# How crystals of four elements compare in minimum direct gap and effective electron mass

For 11 crystals of four elements, we calculated the minimum direct gap and effective electron mass with LDA, using Elk, and gathered the results in the table. The structures themselves were not relaxed in these calculations. That step had been done earlier with PBE. One property here is not a result of the calculations at all: the mean atomic mass follows from the formula alone.

| crystal | structure | minimum direct gap (eV) | electron mass (mₑ) | mean atomic mass (u) |
|---|---|---|---|---|
| Zn3CdTe2S2 | P-4m2 | 0.54 | 0.069 | 78 |
| Y2ScInN4 | Pmmm | 0.55 | 0.189 | 49 |
| YBe2N2Cl | P-6m2 | 1.51 | 1.045 | 28 |
| CsSnI2Cl | Pmmm | 1.71 | 0.750 | 108 |
| YAlInN3 | P3m1 | 1.87 | 0.415 | 45 |
| ScAlInN3 | P3m1 | 2.12 | 0.511 | 38 |
| CsNaHI | P4mm | 3.15 | 0.447 | 71 |
| RbNaHI | P4mm | 3.28 | 0.411 | 59 |
| KNaHI | P4mm | 3.39 | 0.390 | 47 |
| CsRbICl | P4mm | 3.69 | 0.382 | 95 |
| CsRbClF | P4mm | 4.49 | 0.449 | 68 |

- No crystal in the table exceeds the minimum direct gap of CsRbClF, at 4.49 eV, and none falls below that of Zn3CdTe2S2, at 0.54 eV.
- Knowing the mean atomic mass of a crystal here tells you little about its minimum direct gap.
- Among the 3 crystals that contain rubidium, the mean minimum direct gap is 3.82 eV. The remaining crystals average 1.85 eV.
- The series KNaHI 3.39 eV, RbNaHI 3.28 eV, CsNaHI 3.15 eV changes just one element, moving down a group, and the minimum direct gap decreases at every step.

Whether all of these crystals can be made remains an open question that calculations of this kind do not answer, and some exist only on paper.